Germanium interstitials: defect formation energy and maximum shift of a host atom

The table gives calculated values for 16 germanium interstitials. It shows the defect formation energy and maximum shift of a host atom. We used PET-OMAD-S in UPET for all of them.

| crystal | crystal structure | defect | defect formation energy (eV) | max. shift of a host atom (Å) |
|---|---|---|---|---|
| Si4GeC3 | P-43m | Ge interstitial, cell of 33 atoms | 3.19 | 1.7 |
| SiGe5 | Imm2 | Ge interstitial, +1% biaxial strain in the (001) plane, cell of 31 atoms | 2.90 | 0.2 |
| Pd3PtSiGe3 | Pm | Ge interstitial, cell of 33 atoms | 2.71 | 2.0 |
| Ge3Sn | P-4m2 | Ge interstitial, cell of 33 atoms | 2.10 | 0.1 |
| Si7Ge | P-43m | Ge interstitial, cell of 33 atoms | 3.47 | 0.1 |
| Si3Ge7 | R3m | Ge interstitial, cell of 31 atoms | 3.03 | 1.4 |
| SiGeSn2 | P3m1 | Ge interstitial, cell of 33 atoms | 1.34 | 0.1 |
| PdGe | Pnma | Ge interstitial, cell of 33 atoms | 2.44 | 2.0 |
| Ba5Ge3 | P4/ncc | Ge interstitial, cell of 33 atoms | 1.69 | 1.2 |
| Si10GeSn | Cm | Ge interstitial, cell of 37 atoms | 3.01 | 0.1 |
| Ni2Pd2Si3Ge | Pm | Ge interstitial, cell of 33 atoms | 2.39 | 2.2 |
| Si3Ge3N8 | P-6 | Ge interstitial, cell of 29 atoms | 4.23 | 0.1 |
| Si13Ge | Cm | Ge interstitial, cell of 29 atoms | 3.53 | 0.2 |
| Si2Ge | P-3m1 | Ge interstitial, −1.2% biaxial strain in the (0001) plane, cell of 55 atoms | 3.38 | 0.2 |
| GeC | P6_3mc | Ge interstitial, cell of 37 atoms | 7.18 | 2.1 |
| GeTe | R3m | Ge interstitial, −1.6% biaxial strain in the (0001) plane, cell of 33 atoms | 1.96 | 0.6 |

For these crystals, the defect formation energy does not follow the maximum shift of a host atom in any clear way. The highest defect formation energy belongs to the Ge interstitial in GeC, with 7.18 eV. The lowest defect formation energy belongs to the Ge interstitial in SiGeSn2, with 1.34 eV.